Table: maximum atomic spin moment and work function of films with (110) faces

This table holds maximum atomic spin moment and work function of 8 films with (110) faces, each computed with PBE using VASP 6.6.1.

```
crystal,crystal structure,film,max. spin moment of an atom (μB),work function (eV)
Fe3Ni5Ru2(110),–,"9 Å, Ru at the surface",2.737,4.8
Fe3Co2Ni(110),P4/mmm,8.1 Å,2.943,4.8
MnGa(110),P4/mmm,7.7 Å,3.138,4.5
VNiSi(110),half-Heusler,3.9 Å,0.962,4.4
TiCo(110),CsCl type,10.5 Å,0.807,4.1
Fe2Ru5(110),–,"9 Å, Fe at the surface",2.914,4.1
Fe4Ni(110),I4/m,9.0 Å,2.944,4.0
Hf2FeCoSi2(110),–,"8 Å, Fe at the surface",1.050,3.8
```

Of the entries, 4 contain nickel. Their work function averages 4.5 eV, that of the others 4.1 eV. The maximum atomic spin moment and the work function show no clear relation in this table.